# Crystals that contain aluminium: minimum direct gaps

This table holds calculated minimum direct gaps for 9 crystals that contain aluminium. The calculations used r2SCAN as implemented in the unnamed code. Structures: relaxed with PBE+D3(BJ) before these calculations. The mean atomic mass requires no calculation beyond the formula.

| crystal | structure | minimum direct gap (eV) | mean atomic mass (u) |
|---|---|---|---|
| Al3B5N8 | Pm | 3.17 | 15.44 |
| Al2SeS | P-6m2 | 2.71 | 41.25 |
| AlB3As4 | P-6m2 | 0.68 | 44.89 |
| AlB3N4 | P-6m2 | 3.57 | 14.43 |
| AlCuCl4 | P2/m | 2.32 | 38.72 |
| Ga3AlN4 | Imm2 | 2.23 | 36.52 |
| AlB3P4 | P-6m2 | 0.77 | 22.91 |
| AlIn3N4 | Imm2 | 0.36 | 53.43 |
| AlB3N4 | Imm2 | 3.49 | 14.43 |

Where the minimum direct gap is larger, the mean atomic mass is usually lower. Al2SeS has a larger minimum direct gap than AlB3P4 (2.71 eV against 0.77 eV). Its mean atomic mass is nevertheless higher: 41.25 u against 22.91 u.